Volume per atom and density of crystals that contain gallium

For 12 crystals that contain gallium, the volume per atom and density were calculated with r2SCAN. The calculations were done in GPAW. The table shows the results. The mean atomic mass is not a calculated result. It follows directly from the chemical formula.

| crystal | structure | volume per atom (Å³) | density (g/cm³) | mean atomic mass (u) |
|---|---|---|---|---|
| Hf2GaPt | Pmmm | 18.0 | 14.31 | 155 |
| Zr10AlGaPb6 | P-31m | 22.1 | 9.38 | 125 |
| CeGa6Pd | P4/mmm | 18.5 | 7.47 | 83 |
| TiGaNi | P-62m | 13.7 | 7.14 | 59 |
| GaSb | CsCl type | 22.8 | 6.96 | 96 |
| Ga2CdPbAs4 | I-42m | 26.2 | 6.02 | 95 |
| Ga2InBAs4 | Pm | 21.7 | 5.41 | 71 |
| CaGa2As2 | R-3m | 23.1 | 4.74 | 66 |
| Al3Ga2Sb4As | Cm | 27.8 | 4.67 | 78 |
| LiGaTe2 | I-42d | 30.0 | 4.59 | 83 |
| Li2LaGa | Heusler | 20.5 | 4.51 | 56 |
| BaAlGa | P-6m2 | 30.3 | 4.28 | 78 |

The columns for volume per atom and density show a trend. The density mostly decreases as the volume per atom increases. The trend does not hold for Ga2CdPbAs4 and Li2LaGa. Ga2CdPbAs4 has a volume per atom of 26.2 Å³, while Li2LaGa has 20.5 Å³. However, Ga2CdPbAs4 has a density of 6.02 g/cm³, which is higher than the 4.51 g/cm³ of Li2LaGa.

Ga2CdPbAs4 has the larger volume per atom, but it is still denser than Li2LaGa. The reason is that its atoms are heavier on average. The mean atomic mass is 95 u for Ga2CdPbAs4 and 56 u for Li2LaGa. Density is mean atomic mass divided by volume per atom, so the heavier atoms decide it. The table spans values of the volume per atom from 13.7 Å³ to 30.3 Å³. The top value is found for BaAlGa. The bottom value is found for TiGaNi.